**Crystals of four elements: calculated volume per atom and density**

The values in the table were obtained from SevenNet-l3i5 calculations in SevenNet 0.13.0 and cover the volume per atom and density of 14 crystals of four elements. The mean atomic mass was derived from the formula of each crystal rather than calculated.

| crystal | volume per atom (Å³) | mean atomic mass (u) | density (g/cm³) |
|---|---|---|---|
| Sn3PbSeS3 (Immm) | 26.12 | 92.3 | 5.868 |
| NbV2MoO8 (Pmmm) | 11.50 | 34.9 | 5.039 |
| Li2TaNbO6 (P4/mmm) | 12.55 | 38.4 | 5.078 |
| Ti6TaWC8 (P2/m) | 10.39 | 46.8 | 7.472 |
| ZrHf2GeO8 (Pm) | 11.69 | 54.1 | 7.683 |
| NbCo3Cu3Ru (P-4m2) | 12.33 | 70.2 | 9.449 |
| Ta2Nb4HgSn (Pm) | 18.91 | 131.6 | 11.556 |
| GaIn2SbP2 (P3m1) | 27.64 | 80.5 | 4.837 |
| FeCu2GeS4 (I-42m) | 18.68 | 48.0 | 4.264 |
| Ca2NbBiO6 (P4/mmm) | 15.18 | 47.8 | 5.231 |
| ZrHfSi2O8 (Pmm2) | 9.78 | 37.8 | 6.421 |
| YNi2B2C (I4/mmm) | 10.89 | 40.0 | 6.095 |
| La2AlPtSn2 (Imm2) | 26.76 | 122.9 | 7.624 |
| Cd3HgPd3Sn (Pm) | 19.08 | 122.0 | 10.616 |

In this set, the volume per atom was largest for GaIn2SbP2, with 27.64 Å³, and smallest for ZrHfSi2O8, with 9.78 Å³. On the whole, the mean atomic mass was higher where the volume per atom was larger, although the tendency was not strict. GaIn2SbP2 did not follow this tendency. Its volume per atom was larger than that of Ta2Nb4HgSn (27.64 Å³ against 18.91 Å³), yet its mean atomic mass was lower, at 80.5 u against 131.6 u. NbV2MoO8 and Ti6TaWC8 were a further exception: NbV2MoO8 had the larger volume per atom of the two (11.50 Å³ against 10.39 Å³), yet its mean atomic mass was lower than that of Ti6TaWC8 (34.9 u against 46.8 u). Although their volume per atom was almost equal, at 18.91 Å³ for Ta2Nb4HgSn and 18.68 Å³ for FeCu2GeS4, the mean atomic mass differed clearly, with 131.6 u for Ta2Nb4HgSn and 48.0 u for FeCu2GeS4. We compared the 4 crystals that contain tin with the rest: their mean volume per atom was 22.72 Å³, compared with 14.06 Å³ for the others.